# Mean nearest-neighbour distance, band gap and surface energy for a set of films with (100) faces that contain phosphorus

The table lists the mean nearest-neighbour distance, band gap and surface energy of 7 films with (100) faces that contain phosphorus. All values were calculated with r2SCAN in the unnamed plane-wave code.

| crystal | crystal structure | film | mean nearest-neighbour distance (Å) | band gap (eV) | surface energy (J/m²) |
|---|---|---|---|---|---|
| La5As4P(100) | Immm | 8.6 Å | 2.916 | 0.45 | 1.173 |
| CaZnNiP2(100) | I-4m2 | 7.7 Å | 2.389 | 0.00 | 0.868 |
| ThAgPO(100) | P4/nmm | 4.0 Å | 2.396 | 0.47 | 1.173 |
| Al3In2P5(100) | Imm2 | 8.0 Å | 2.375 | 1.88 | 0.870 |
| Cd2SiSnP4(100) | I-4 | 8.6 Å | 2.361 | 1.08 | 0.915 |
| TaNbAsP(100) | Imm2 | 10.1 Å | 2.499 | 0.00 | 2.522 |
| LaZnPO(100) | P4/nmm | 10.0 Å | 2.348 | 1.22 | 0.998 |

The mean nearest-neighbour distance and the band gap tend to move in opposite directions. A larger mean nearest-neighbour distance mostly goes with a smaller band gap. Compare La5As4P(100) and CaZnNiP2(100). La5As4P(100) has a larger mean nearest-neighbour distance, 2.916 Å against 2.389 Å. Yet its band gap is larger, 0.45 eV against 0.00 eV. Al3In2P5(100) and Cd2SiSnP4(100) are close in mean nearest-neighbour distance (2.375 Å and 2.361 Å). They are far apart in band gap (1.88 eV and 1.08 eV).